The table lists the formation energy, density and mean nearest-neighbour distance of 7 crystals that contain tin, calculated with PBEsol in VASP. No calculation enters the mean atomic mass, which is fixed by the chemical formula.

| crystal | formation energy (eV/atom) | mean atomic mass (u) | density (g/cm³) | mean nearest-neighbour distance (Å) |
|---|---|---|---|---|
| Sr2TiSnO6 (Amm2) | -2.79 | 44 | 5.72 | 2.087 |
| Mg3HfSn2O9 (P4/mmm) | -1.96 | 42 | 5.45 | 2.159 |
| Si2GeSnS8 (Pmmm) | -0.24 | 42 | 3.62 | 2.324 |
| CdCu2SnSe2S2 (P1) | -0.37 | 73 | 5.39 | 2.355 |
| Ge9Sn (Cm) | 0.02 | 77 | 5.29 | 2.483 |
| GeSn3Pb4 (Cm) | 0.21 | 157 | 7.19 | 2.792 |
| BaSn2P2 (I4/mmm) | -0.27 | 87 | 5.29 | 2.896 |

The largest mean nearest-neighbour distance in the set belongs to BaSn2P2, at 2.896 Å, while Sr2TiSnO6 has the smallest mean nearest-neighbour distance, at 2.087 Å. Where the mean nearest-neighbour distance is larger, the mean atomic mass is usually higher too. Si2GeSnS8 departs from this trend. Its mean nearest-neighbour distance is larger than that of Sr2TiSnO6 (2.324 Å against 2.087 Å), yet its mean atomic mass is lower (42 u against 44 u).